## Crystals that contain titanium, calculated degrees of spin polarisation near the Fermi level

Calculated values (LDA, CP2K 2026.2) of the degrees of spin polarisation near the Fermi level for 14 crystals that contain titanium follow. All calculations use structures relaxed earlier with PBEsol. Mean atomic mass comes from the formula alone, not from the calculations.

| crystal | structure | degree of spin polarisation (%) | mean atomic mass (u) |
|---|---|---|---|
| TiVFe2 | P4/mmm | 59.4 | 52.62 |
| Ti2CrN3 | Immm | 15.4 | 31.63 |
| TiTlNi | P-62m | 7.5 | 103.65 |
| TiAl3O6 | R3 | 100.0 | 22.48 |
| KTiSe2 | R3m | 29.6 | 61.23 |
| TiFeO3 | R3c | 100.0 | 30.34 |
| ScTiCu2 | P4/mmm | 15.6 | 54.98 |
| La2TiFeO6 | R-3 | 100.0 | 47.75 |
| KTiPBr | R3m | 87.3 | 49.46 |
| TiIn2CoN4 | P-6m2 | 59.2 | 49.06 |
| TiFe2BiO6 | R3 | 100.0 | 46.45 |
| TiVO4 | Cmmm | 95.1 | 27.13 |
| TiCo3 | Cu3Au type | 71.0 | 56.17 |
| Ti2MnCuO6 | R3 | 99.1 | 31.02 |

The mean atomic mass hardly separates Ti2CrN3 (31.63 u) from Ti2MnCuO6 (31.02 u). Their degree of spin polarisation near the Fermi level does: 15.4 % against 99.1 %. On the whole, as mean atomic mass rises, degree of spin polarisation near the Fermi level falls, with some departures. The tendency fails for TiCo3 and Ti2CrN3. Although TiCo3 has the higher mean atomic mass (56.17 u against 31.63 u), its degree of spin polarisation near the Fermi level is higher (71.0 % against 15.4 %). One more exception: for La2TiFeO6 the mean atomic mass is higher than for TiVO4, 47.75 u compared with 27.13 u, but the degree of spin polarisation near the Fermi level is higher, 100.0 % compared with 95.1 %. Mean degree of spin polarisation near the Fermi level: 99.0 % for the 6 crystals that contain oxygen, 43.1 % for the rest.